**Effective electron mass and band gap for a set of crystals of space group R3**

I calculated the effective electron mass and band gap of 10 crystals of space group R3 with r2SCAN, using VASP 6.6.1, and collected the results in the table below. The structures used here had already been relaxed with PBE. The mean atomic mass is not a result of the calculations. It follows directly from each formula.

| crystal | mean atomic mass (u) | electron mass (mₑ) | band gap (eV) |
|---|---|---|---|
| YGa2InO6 | 44 | 0.285 | 2.9 |
| NaTeH6O6F | 18 | 0.729 | 4.2 |
| Mg2HfSiO6 | 35 | 0.629 | 5.5 |
| CaSc2SnO6 | 34 | 0.591 | 4.0 |
| MgTeO | 56 | 0.537 | 0.5 |
| ScGa2InO6 | 40 | 0.305 | 3.2 |
| SrSc2SnO6 | 39 | 0.551 | 3.6 |
| LuAlGa2O6 | 44 | 0.324 | 4.0 |
| Sc3GaO6 | 30 | 1.742 | 4.8 |
| BaSc2SnO6 | 44 | 0.561 | 3.4 |

The effective electron mass is largest for Sc3GaO6, at 1.742 mₑ, and smallest for YGa2InO6, at 0.285 mₑ. Most crystals with a larger band gap also come out with a larger effective electron mass. Compare LuAlGa2O6 with BaSc2SnO6. With 4.0 eV against 3.4 eV, LuAlGa2O6 has a larger band gap, yet its effective electron mass of 0.324 mₑ is smaller than the 0.561 mₑ of BaSc2SnO6. ScGa2InO6 is a further exception when compared with MgTeO. Its band gap of 3.2 eV is larger than the 0.5 eV of MgTeO, and still its effective electron mass of 0.305 mₑ is smaller than the 0.537 mₑ of MgTeO. The effective electron mass goes up and down along CaSc2SnO6 0.591 mₑ, SrSc2SnO6 0.551 mₑ, BaSc2SnO6 0.561 mₑ, although only one element changes, down a group.